We used the unnamed code with PBEsol to calculate the effective hole mass, lattice parameter a and effective electron mass of 9 crystals of space group Fd-3m that contain oxygen, and the table summarizes what came out.

```
crystal   hole mass (mₑ)  a (Å)  electron mass (mₑ)
Sn2Sb2O7            2.50  10.52                 0.4
La2Mn2O7            2.23  10.19                 1.2
Y2Mn2O7             1.99   9.85                 0.9
Hf2Sb2O7            1.73  10.54                 0.5
Ti2Sb2O7            1.50  10.15                 0.7
Gd2Ti2O7            1.32  10.12                 0.9
Lu2Zr2O7            1.22  10.35                 0.5
La2Sn2O7            1.06  10.70                 0.3
La2Ti2O7            0.66  10.37                 0.9
```

As a rule, though not in every case, the crystals with a larger effective electron mass are those with a smaller lattice parameter a. A counterexample is La2Mn2O7, whose effective electron mass (1.2 mₑ) is larger than that of Y2Mn2O7 (0.9 mₑ) but whose lattice parameter a (10.19 Å) is larger than the value for Y2Mn2O7 (9.85 Å).